Each row below is one of 9 point defects in crystals that contain silicon, with its change in volume per atom and distance to the site's neighbours as calculated by VASP 6.6.1 using PBE.

```
crystal     crystal structure                      defect  change in volume (%)  mean distance to neighbours (Å)
Si2GeSn                  P3m1  Bi-doped, cell of 32 atoms                   1.0                             2.76
V6GaSi                   Pm-3  Ge-doped, cell of 32 atoms                   0.5                             2.68
NiPt4Si5                 P3m1  Pd-doped, cell of 30 atoms                  -0.1                             2.59
MnSi2                  I4/mcm  As-doped, cell of 24 atoms                   0.9                             2.47
CeCu2SiGe                I4mm                      25% Ni                  -2.0                             2.38
Si3GeC2                    Pm  As-doped, cell of 24 atoms                   0.1                             2.33
Hf2SiSnO8                Pmmm  Al-doped, cell of 36 atoms                  -2.2                             2.02
SiC                    P6_3mc                     12.5% P                  -1.0                             1.85
ZrNb3Si2C6               P3m1                     4.17% N                  -0.5                             1.81
```

The largest distance to the site's neighbours in this set belongs to Bi-doped Si2GeSn (2.76 Å). The smallest belongs to ZrNb3Si2C6 with 4.17% N (1.81 Å). Looking at distance to the site's neighbours and change in volume per atom side by side, most crystals with a larger distance to the site's neighbours also show a larger change in volume per atom.

The trend does not hold for CeCu2SiGe with 25% Ni and ZrNb3Si2C6 with 4.17% N. CeCu2SiGe with 25% Ni has a larger distance to the site's neighbours than ZrNb3Si2C6 with 4.17% N (2.38 Å and 1.81 Å). Its change in volume per atom of -2.0 % is still smaller than the -0.5 % of ZrNb3Si2C6 with 4.17% N. The 3 crystals that contain carbon have a mean distance to the site's neighbours of 2.00 Å. The others average 2.48 Å.